## Calculated density, shear modulus, transverse speed of sound and Poisson's ratio of crystals that contain molybdenum

We calculated the density, shear modulus, transverse speed of sound and Poisson's ratio of 10 crystals that contain molybdenum using MACE-MPA-0 as implemented in MACE. The table below collects the values.

| crystal | structure | density (g/cm³) | shear modulus (GPa) | transverse speed of sound (km/s) | Poisson's ratio |
|---|---|---|---|---|---|
| Mo3Si4Ge2 | Fmm2 | 7.1 | 158.4 | 4.7 | 0.202 |
| WMoSi4 | P4/nmm | 8.0 | 189.0 | 4.9 | 0.222 |
| Nb2MoSi6 | C222 | 5.8 | 147.7 | 5.0 | 0.237 |
| TiMoN2 | R-3m | 7.2 | 114.0 | 4.0 | 0.320 |
| NbPt2Mo | Pmm2 | 15.2 | 96.6 | 2.5 | 0.330 |
| NbW2Mo3 | C2/m | 12.8 | 118.8 | 3.0 | 0.333 |
| NbW2Mo3 | Amm2 | 12.8 | 120.9 | 3.1 | 0.333 |
| TaNbMo2 | P2/m | 11.5 | 78.3 | 2.6 | 0.359 |
| TiCu2AgMo | I4mm | 8.4 | 38.6 | 2.1 | 0.368 |
| NbMo | P4/mmm | 9.3 | 60.9 | 2.6 | 0.387 |

- Where the transverse speed of sound was higher, the shear modulus was usually higher too.
- A counterexample came from NbMo and NbPt2Mo: with 2.6 km/s the transverse speed of sound of NbMo was higher than the 2.5 km/s of NbPt2Mo, but its shear modulus of 60.9 GPa was lower than 96.6 GPa.
- Among the 3 crystals that contain silicon, the transverse speed of sound averaged 4.9 km/s, against 2.8 km/s among the rest.
- The highest transverse speed of sound belonged to Nb2MoSi6 (5.0 km/s), the lowest to TiCu2AgMo (2.1 km/s).